**Gap between filled and empty levels and maximum atomic spin moment across point defects in crystals that contain hafnium**

For 8 point defects in crystals that contain hafnium the gap between filled and empty levels and maximum atomic spin moment were computed with PBE, using CP2K 2026.2, and the results are listed below. The atomic positions and cell shapes were taken from a prior PBEsol relaxation.

```
crystal    crystal structure                            defect  gap between filled and empty levels (eV)  max. spin moment of an atom (μB)
HfTi3O8                   Cm                          16.7% Sb                                       0.0                             0.267
HfGeO4                 F-43m        Ga-doped, cell of 24 atoms                                       0.0                             0.244
ZrHfO4                P2_1/m      Hf vacancy, cell of 23 atoms                                       0.0                             0.000
Zr2HfTiO8                I-4                            25% Lu                                       0.0                             0.117
HfGe5N8                  I-4        In-doped, cell of 28 atoms                                       0.0                             0.124
Mg4HfN4                P-43m  N interstitial, cell of 37 atoms                                       0.2                             0.532
HfSi2SnO8              I-4m2         B-doped, cell of 36 atoms                                       0.3                             0.247
HfTiO4                Pmn2_1        Cl-doped, cell of 24 atoms                                       0.5                             0.437
```

- Of all the entries, the N interstitial in Mg4HfN4 comes out with the largest maximum atomic spin moment (0.532 μB) and the Hf vacancy in ZrHfO4 with the smallest (0.000 μB).
- On the whole, the gap between filled and empty levels rises along with the maximum atomic spin moment: where the maximum atomic spin moment is larger, the gap between filled and empty levels is usually larger too.
- The trend does not hold everywhere. HfTi3O8 with 16.7% Sb has a larger maximum atomic spin moment than B-doped HfSi2SnO8 (0.267 μB vs. 0.247 μB), and still its gap between filled and empty levels (0.0 eV) is smaller than that of B-doped HfSi2SnO8 (0.3 eV).
- Ga-doped HfGeO4 and B-doped HfSi2SnO8 have nearly the same maximum atomic spin moment (0.244 μB and 0.247 μB), but their gaps between filled and empty levels differ clearly, at 0.0 eV and 0.3 eV.